I have now computed volume per atom and Young's modulus for 16 crystals of space group C2 with PET-MAD-S 1.6, running UPET, and the results are collected in the following table. The mean atomic mass column is taken from the formulas and not from any of the runs.

```
crystal        mean atomic mass (u)  volume per atom (Å³)  Young's modulus (GPa)
Sc2B3N5                       19.24                  8.77                  285.5
Sc4N3F3                       27.88                 12.84                  140.7
ZrSi2Ge3N8                    34.10                 11.18                  247.8
Ti6WMoC2N2                    51.59                 12.60                  274.8
In4N3F3                       55.83                 14.01                  133.4
Nb8AsP7                       64.69                 16.19                  247.0
Zn2Al3InSe8                   68.45                 24.93                   63.7
CaAlInTe2S2                   71.60                 31.10                   31.9
W2MoSi5Ge                     75.19                 13.53                  355.6
HfTiZn2Cu4Se8                 77.69                 22.42                   49.0
AlGa2In4As7                   82.15                 25.89                   80.0
In2AsP                        83.88                 27.04                   69.9
In6SbAsP4                     84.12                 27.53                   70.9
In2Cu2TeSe2S                  84.29                 24.97                   55.8
In2Cu2Te3S                    96.45                 27.73                   54.1
Hf3WSi2                      129.25                 17.23                  245.5
```

I find the highest Young's modulus for W2MoSi5Ge, at 355.6 GPa, and the lowest Young's modulus for CaAlInTe2S2, at 31.9 GPa. I see a general tendency for a larger volume per atom to go with a lower Young's modulus. I note an exception in In6SbAsP4 compared with HfTiZn2Cu4Se8: its volume per atom is larger (27.53 Å³ versus 22.42 Å³), while its Young's modulus is higher (70.9 GPa versus 49.0 GPa). The volume per atom of Sc4N3F3, 12.84 Å³, is close to that of Ti6WMoC2N2, 12.60 Å³. The Young's modulus is not, since I get 140.7 GPa and 274.8 GPa. Among the crystals that contain tungsten, 3 in all, the Young's modulus averages 292.0 GPa, against 117.7 GPa for the others. These results do not establish that all of the crystals can be made. Some of them exist so far only on paper.